Computed substitution energy and distance to the site's neighbours of point defects in crystals that contain molybdenum

Listed below are 16 point defects in crystals that contain molybdenum with their substitution energy and distance to the site's neighbours, all calculated with PBE+D3(BJ) in the unnamed plane-wave code.

```
crystal,crystal structure,defect,substitution energy (eV),mean distance to neighbours (Å)
Mo2Te3Se,P3m1,"Bi-doped, cell of 24 atoms",1.8,2.8103
Ta2Mo2Te3S5,Cm,"Br-doped, cell of 24 atoms",0.1,2.6439
TaMoS4,P-6m2,"As-doped, cell of 24 atoms",2.4,2.6387
WMoS4,P-3m1,"Br-doped, cell of 48 atoms",2.0,2.6308
ZrMoS4,P-6m2,"Cl-doped, −1.6% biaxial strain in the (0001) plane, cell of 24 atoms",-0.8,2.6042
Mo4TeSe4S3,Cm,"Br-doped, cell of 24 atoms",1.0,2.6039
NbMoS4,P-6m2,"In-doped, cell of 24 atoms",4.3,2.5768
WMoSe4,P-6m2,"As-doped, cell of 24 atoms",1.5,2.5282
Ta2WMoS8,Cm,"Cl-doped, cell of 24 atoms",-0.3,2.5001
TaMoSe4,P-6m2,"Cl-doped, cell of 24 atoms",0.3,2.4807
WMoTe4,P2_1/m,"Cl-doped, cell of 24 atoms",-0.2,2.4715
MoS2,P6_3/mmc,"Sc-doped, +0.75% biaxial strain in the (0001) plane, cell of 24 atoms",0.7,2.4670
NbWMo2S8,Pm,"P-doped, cell of 36 atoms",1.8,2.4206
WMoSeS3,P3m1,"Fe-doped, cell of 24 atoms",2.8,2.3343
W3MoS8,Imm2,"Fe-doped, cell of 48 atoms",3.0,2.2915
TaMo3Se2S6,Pm,"N-doped, cell of 24 atoms",1.5,2.0014
```

Values of distance to the site's neighbours range from 2.0014 Å for N-doped TaMo3Se2S6 up to 2.8103 Å for Bi-doped Mo2Te3Se. Comparing distance to the site's neighbours with substitution energy across the entries reveals no clear pattern.

Br-doped Mo4TeSe4S3 and In-doped NbMoS4 have nearly the same distance to the site's neighbours (2.6039 Å and 2.5768 Å) but clearly different substitution energy: 1.0 eV against 4.3 eV. Mean distance to the site's neighbours: 2.6324 Å for the 4 crystals that contain tellurium, 2.4562 Å for the others.